# Computed gap between filled and empty levels and maximum atomic spin moment for point defects in crystals that contain aluminium

Below are calculated values for 9 point defects in crystals that contain aluminium. The table gives the gap between filled and empty levels and maximum atomic spin moment, computed with r2SCAN in the unnamed plane-wave code. Before these calculations, the structures had been relaxed with PBEsol.

```
crystal     crystal structure                                                                   defect  gap between filled and empty levels (eV)  max. spin moment of an atom (μB)
NbAlO4                   Pnc2                                               Si-doped, cell of 24 atoms                                     0.000                             0.162
AlN                  wurtzite    N vacancy, +2.4% biaxial strain in the (0001) plane, cell of 47 atoms                                     0.000                             0.028
AlGaCu2O4                C2/m  Al vacancy, +2.4% biaxial strain in the (10-10) plane, cell of 31 atoms                                     0.000                             0.286
Ti2AlCuO6                  R3                                             Cu vacancy, cell of 39 atoms                                     0.018                             0.292
AlGa3In4N8                 Cm                               In vacancy (site 1 of 4), cell of 31 atoms                                     0.043                             0.599
Al3GaO6                    Cm                                               Pb-doped, cell of 30 atoms                                     0.183                             0.155
AlGa2InO6                  Cm                                               Co-doped, cell of 30 atoms                                     0.861                             2.766
GaAlN2                  P-4m2                                         N interstitial, cell of 33 atoms                                     1.471                             0.333
AlPO4                     I-4     P vacancy, −1.5% biaxial strain in the (001) plane, cell of 47 atoms                                     1.836                             1.065
```

Crystals with a larger maximum atomic spin moment mostly have a larger gap between filled and empty levels as well. An exception to the trend: the Al vacancy in AlGaCu2O4 has a larger maximum atomic spin moment than Pb-doped Al3GaO6 (0.286 μB against 0.155 μB), but a smaller gap between filled and empty levels (0.000 eV against 0.183 eV). At the top of the range in maximum atomic spin moment is Co-doped AlGa2InO6, with 2.766 μB. At the bottom is the N vacancy in AlN, with 0.028 μB.